Computed lattice parameter a and lattice parameter b across crystals of space group Pmmn that contain nitrogen

So far, 6 crystals of space group Pmmn that contain nitrogen have been calculated with LDA in SIESTA 5.4.2, and their lattice parameter a and lattice parameter b are listed in the table. Only the mean atomic mass does not come from the calculations, since it follows directly from the formula.

```
crystal,a (Å),b (Å),mean atomic mass (u)
ZrIN,3.7077,4.071,77.38
ZrHfN2,3.1807,4.508,74.43
ZrBrN,3.5678,4.082,61.71
Zr2CN,3.2508,4.590,52.12
ZrTiN2,3.0851,4.396,41.78
ZrSiN2,2.7657,4.411,36.83
```

Looking across the table, mean atomic mass and lattice parameter a tend to rise together, although the trend is not strict. Against this trend, ZrHfN2 has a higher mean atomic mass than ZrBrN (74.43 u and 61.71 u), but its lattice parameter a of 3.1807 Å is smaller than the 3.5678 Å of ZrBrN. Ranked by lattice parameter a, ZrIN stands at the top with 3.7077 Å and ZrSiN2 at the bottom with 2.7657 Å.